The table lists the formation energy, maximum zone-centre phonon frequency without LO shift and density of 18 crystals of 5 elements, calculated with MACE-MPA-0 in MACE 0.3.16. Mean atomic masses were determined from the formulae and are not outputs of the calculations.

| crystal | mean atomic mass (u) | formation energy (eV/atom) | max. phonon at Γ, no LO shift (cm⁻¹) | density (g/cm³) |
|---|---|---|---|---|
| NaNbSnBiO6 (F-43m) | 54 | -1.7346 | 801.5 | 5.899 |
| SrLi2TaNbSe7 (Cmmm) | 77 | -0.9149 | 320.8 | 5.527 |
| BaLaTiAlO6 (F-43m) | 45 | -3.2830 | 735.6 | 6.155 |
| YInSiGeO7 (P1) | 38 | -2.5799 | 938.0 | 4.688 |
| Ga3SbAsPN2 (Cm) | 58 | -0.0241 | 395.6 | 5.362 |
| KTaAlBiO6 (P4mm) | 55 | -2.4945 | 752.4 | 7.460 |
| LaYScBiO6 (Pm) | 58 | -2.9381 | 582.9 | 6.066 |
| CaTiSnPbO6 (F-43m) | 51 | -2.3554 | 782.9 | 6.553 |
| CaLiLaHf3O9 (P3m1) | 58 | -3.3992 | 825.1 | 6.806 |
| KBaZrNbO6 (F-43m) | 46 | -3.0008 | 791.1 | 5.253 |
| LiLaZrTiO6 (P2/m) | 38 | -3.1687 | 763.7 | 4.987 |
| KScTaAlO6 (P4mm) | 39 | -2.8945 | 770.2 | 5.422 |
| BaZrHfSnO6 (R3m) | 62 | -3.0397 | 762.5 | 6.787 |
| KCaHfNbO6 (F-43m) | 45 | -3.0153 | 860.5 | 5.464 |
| ScInSiSnO7 (P1) | 38 | -2.4749 | 910.4 | 4.688 |
| GeSnBi2Sb2Se8 (P2) | 106 | -0.2535 | 178.6 | 5.998 |
| CrGa4Fe2WGe4 (I-42m) | 76 | -0.0168 | 233.2 | 8.284 |
| MgAu2SiSe3S (Cm) | 89 | -0.4183 | 378.1 | 5.996 |

Crystals with a higher maximum zone-centre phonon frequency without LO shift tend to have a lower mean atomic mass, though not without exceptions. One departure from this is found for CaLiLaHf3O9 compared with BaLaTiAlO6. The maximum zone-centre phonon frequency without LO shift is higher for CaLiLaHf3O9 (825.1 cm⁻¹ against 735.6 cm⁻¹), but the mean atomic mass is higher (58 u against 45 u). The tendency is also broken by NaNbSnBiO6 and LiLaZrTiO6: the maximum zone-centre phonon frequency without LO shift is higher for NaNbSnBiO6 (801.5 cm⁻¹) than for LiLaZrTiO6 (763.7 cm⁻¹), yet the mean atomic mass of NaNbSnBiO6, 54 u, is higher than the 38 u found for LiLaZrTiO6. The 13 crystals that contain oxygen have a mean maximum zone-centre phonon frequency without LO shift of 790.5 cm⁻¹, the others one of 301.3 cm⁻¹.